The table lists the defect formation energy, maximum shift of a host atom and density of states near the Fermi level of 13 point defects in crystals that contain yttrium, calculated with r2SCAN in VASP.

```
crystal	crystal structure	defect	defect formation energy (eV)	max. shift of a host atom (Å)	DOS within 0.4 eV of the Fermi level (states/eV per atom)
YB6	Pm-3m	B interstitial, cell of 29 atoms	4.4	0.56	0.092
YSc5N6	P-3m1	N vacancy (site 3 of 3), cell of 35 atoms	3.7	0.11	0.098
Y3InP4	Pm-3m	Y-on-In antisite, cell of 32 atoms	-3.9	0.01	0.101
YCuAs2	P4/nmm	As interstitial, cell of 33 atoms	3.2	1.17	0.286
YSc3B8	P6/mmm	B vacancy (site 2 of 2), cell of 23 atoms	2.8	0.29	0.309
YAl3	P6_3/mmc	Al vacancy, cell of 23 atoms	1.8	0.05	0.379
YGa2	P6/mmm	Ga-on-Y antisite, cell of 24 atoms	1.7	0.12	0.389
SrYPb6	Fm-3m	Sr-on-Y antisite, cell of 32 atoms	-0.4	0.08	0.410
Y3Pd4	R-3	Y-on-Pd antisite (site 2 of 3), cell of 28 atoms	3.6	0.43	0.551
Y5Ge3	P6_3/mcm	Xe interstitial, cell of 33 atoms	4.2	0.35	0.604
Y5Pb3	P6_3/mcm	Pb vacancy, cell of 31 atoms	3.6	0.11	0.691
YHg	CsCl type	Hg vacancy, cell of 31 atoms	0.5	0.07	0.814
YMg2	P6_3/mmc	Mg vacancy (site 1 of 2), cell of 35 atoms	1.3	0.06	0.973
```

Compared pair by pair, the crystal whose defect formation energy is higher usually has the larger maximum shift of a host atom too. The tendency does not hold for the N vacancy in YSc5N6 and the As interstitial in YCuAs2. Although the N vacancy in YSc5N6 has a higher defect formation energy (3.7 eV against 3.2 eV), its maximum shift of a host atom of 0.11 Å is smaller than the 1.17 Å of the As interstitial in YCuAs2. Of all entries, the As interstitial in YCuAs2 has the largest maximum shift of a host atom (1.17 Å) and the Y-on-In antisite in Y3InP4 the smallest maximum shift of a host atom (0.01 Å). All defects here are neutral, and their energies are for atoms exchanged with the pure elements.